Below are 10 crystals that contain bromine with their minimum direct gaps. The values come from calculations with RPBE, run in GPAW. Before these calculations, all crystal structures had been relaxed with r2SCAN. The mean atomic mass is fixed by the formula. It is not an output of the calculations. Calculations of this kind do not show whether all of these crystals can be made. Some exist only on paper.

```
crystal          structure  mean atomic mass (u)  minimum direct gap (eV)
CsCaBr3   cubic perovskite                    83                      5.0
SrBr2               rutile                    82                      4.8
CaBr2               rutile                    67                      4.6
CsCaBr3           P6_3/mmc                    83                      4.4
CsCdBr3           P6_3/mmc                    97                      3.1
PbBr2               rutile                   122                      2.8
SnBr2               rutile                    93                      1.9
CsPbI2Br            P4/mmm                   135                      1.4
CsGeI2Br            P4/mmm                   108                      0.5
CsSnI2Br            P4/mmm                   117                      0.4
```

In general, the higher the mean atomic mass, the smaller the minimum direct gap. Not every pair fits. For CsCaBr3 (cubic perovskite) the mean atomic mass is 83 u, for CaBr2 it is 67 u, so CsCaBr3 (cubic perovskite) has the higher mean atomic mass. Its minimum direct gap, 5.0 eV, is still larger than that of CaBr2, 4.6 eV. PbBr2 against CsGeI2Br is a further exception. For PbBr2 the mean atomic mass is 122 u, for CsGeI2Br it is 108 u, so PbBr2 has the higher mean atomic mass. The minimum direct gap of PbBr2 is 2.8 eV, which is larger than 0.5 eV.